# Work function, density of states near the Fermi level and surface energy of films with (10-11) faces

Here are 11 films with (10-11) faces with their work function, density of states near the Fermi level and surface energy, all calculated with PBEsol in Quantum ESPRESSO.

| crystal | crystal structure | film | work function (eV) | DOS within 0.2 eV of the Fermi level (states/eV per atom) | surface energy (J/m²) |
|---|---|---|---|---|---|
| RhPb(10-11) | P6/mmm | 12.1 Å | 4.18 | 0.47 | 1.2 |
| PdRh(10-11) | R-3m | 4.7 Å | 5.23 | 1.90 | 2.2 |
| AlAg4(10-11) | R-3m | 10.0 Å | 4.25 | 0.29 | 1.1 |
| AgAu4(10-11) | R-3m | 5.0 Å | 5.15 | 0.30 | 1.1 |
| GeSb2Te2Se2(10-11) | R-3m | 7.1 Å | 4.56 | 0.36 | 0.3 |
| Al4Cd(10-11) | R-3m | 7.5 Å | 4.16 | 0.39 | 0.8 |
| Mo2N(10-11) | R-3m | 7.4 Å | 4.04 | 0.66 | 2.6 |
| AlCu4(10-11) | R-3m | 9.0 Å | 4.39 | 0.35 | 1.4 |
| PdIr(10-11) | R-3m | 9.4 Å | 5.24 | 1.32 | 2.3 |
| Ag(10-11) | R-3m | 12.3 Å | 4.54 | 0.27 | 1.0 |
| Ti2O3(10-11) | R-3c | 8.3 Å | 3.54 | 0.45 | 1.8 |

The density of states near the Fermi level is highest for PdRh(10-11), at 1.90 states/eV per atom, and lowest for Ag(10-11), at 0.27 states/eV per atom. As a rule, though not a strict one, a crystal with a higher surface energy also has a higher density of states near the Fermi level. Compare AlAg4(10-11) with GeSb2Te2Se2(10-11). The surface energy is 1.1 J/m² for AlAg4(10-11) and 0.3 J/m² for GeSb2Te2Se2(10-11). The density of states near the Fermi level is 0.29 states/eV per atom and 0.36 states/eV per atom. So AlAg4(10-11) has the higher surface energy and yet the lower density of states near the Fermi level. Another exception comes from AgAu4(10-11) and Al4Cd(10-11). The surface energy of AgAu4(10-11) is higher, at 1.1 J/m² compared with 0.8 J/m² for Al4Cd(10-11), but AgAu4(10-11) still shows a density of states near the Fermi level of 0.30 states/eV per atom, which is lower than the 0.39 states/eV per atom of Al4Cd(10-11). The crystals that contain silver (3 of them) have a mean density of states near the Fermi level of 0.29 states/eV per atom, the others one of 0.74 states/eV per atom.